Calculations with r2SCAN in VASP 6.6.1 provided the band gap and volume per atom of 8 crystals of space group P6_3mc that contain oxygen, which are listed in the table below.

```
crystal,band gap (eV),volume per atom (Å³)
Ti3NbO8,0.0,11.76
SnSiO4,3.8,22.27
MgZn2O3,1.9,11.85
SrSnO3,3.0,16.52
TiSiO4,4.6,20.52
CdHClO,3.1,15.16
MgZn4O5,1.6,11.86
AlInCO,0.7,12.32
```

In general, a larger band gap goes with a larger volume per atom, although the trend is not strict. The comparison of MgZn2O3 with AlInCO departs from the trend: the band gap is 1.9 eV for MgZn2O3 and 0.7 eV for AlInCO, but the volume per atom is 11.85 Å³ and 12.32 Å³, so MgZn2O3 has the smaller value.